## Table of ionisation energy and minimum direct gap for a set of films that contain gallium

The table below lists the ionisation energy and minimum direct gap of 10 films that contain gallium, as calculated with PBEsol in GPAW.

| crystal | crystal structure | film | ionisation energy (eV) | minimum direct gap (eV) |
|---|---|---|---|---|
| GaInAsN(11-20) | – | 7 Å, As at the surface | 4.5 | 0.479 |
| AlGaInSb3(010) | Cm | 19.9 Å | 4.6 | 0.558 |
| GaInBiAs(11-20) | R3m | 8.8 Å | 4.5 | 0.580 |
| Ga3InSbAs3(010) | Cm | 10.4 Å | 4.9 | 0.716 |
| GaIn3As4(010) | Cm | 10.6 Å | 4.9 | 0.725 |
| Ga2SbAs(11-20) | R3m | 4.2 Å | 5.1 | 1.460 |
| Ga2In2SbAsP2(11-20) | – | 8 Å, Sb at the surface | 4.9 | 1.536 |
| LiGaTe2(11-20) | R3m | 4.3 Å | 5.9 | 2.186 |
| LiGaSe2(110) | I-42d | 8.3 Å | 6.1 | 2.339 |
| GaF3(10-10) | R-3c | 5.7 Å | 9.7 | 3.671 |

A larger minimum direct gap is, for the most part, accompanied by a higher ionisation energy. The comparison of GaInBiAs(11-20) with AlGaInSb3(010) runs against this tendency. Although the minimum direct gap of GaInBiAs(11-20) is larger, at 0.580 eV compared with 0.558 eV, its ionisation energy of 4.5 eV is lower than the 4.6 eV of AlGaInSb3(010). For the 6 entries that contain indium, the mean minimum direct gap amounts to 0.766 eV, as against 2.414 eV for the remainder.